# Results: surface energy and work function of films that contain germanium

This section reports the surface energy and work function of 11 films that contain germanium. The values were calculated with the unnamed plane-wave code, using PBEsol.

| crystal | crystal structure | film | surface energy (J/m²) | work function (eV) |
|---|---|---|---|---|
| LaTiGe2(001) | Cmcm | 10.4 Å | 1.45 | 3.5 |
| ThGe2(001) | Cmcm | 7.9 Å | 1.11 | 3.7 |
| ZrTiSi2Ge2(100) | C2 | 8.7 Å | 1.66 | 4.1 |
| ScZrGa2Ge2(010) | Amm2 | 7.7 Å | 1.36 | 4.1 |
| ThRu2Ge2(100) | I4/mmm | 6.4 Å | 2.11 | 4.2 |
| YRh2Ge2(100) | I4/mmm | 6.1 Å | 1.85 | 4.3 |
| WSiGe(0001) | P3_212 | 8.9 Å | 1.79 | 4.4 |
| TiPdGe(10-10) | P-62m | 13.2 Å | 1.83 | 4.4 |
| W2MoSi5Ge(010) | Cm | 4.5 Å | 2.32 | 4.6 |
| ReGe2(100) | C2/m | 8.0 Å | 1.83 | 4.7 |
| GeN2(110) | Pa-3 | 8.3 Å | 2.48 | 5.0 |

A broad positive relation between surface energy and work function is observed: a higher surface energy mostly goes with a larger work function. Compare ThRu2Ge2(100) and WSiGe(0001): the surface energy is higher for ThRu2Ge2(100) (2.11 J/m² against 1.79 J/m²), whereas the work function of ThRu2Ge2(100) is smaller (4.2 eV against 4.4 eV). This does not follow the tendency. The smallest work function was calculated for LaTiGe2(001), 3.5 eV, whereas GeN2(110) reaches the largest work function in the set, 5.0 eV. Separating the 3 crystals that contain titanium from the others gives mean work functions of 4.0 eV and 4.4 eV, respectively.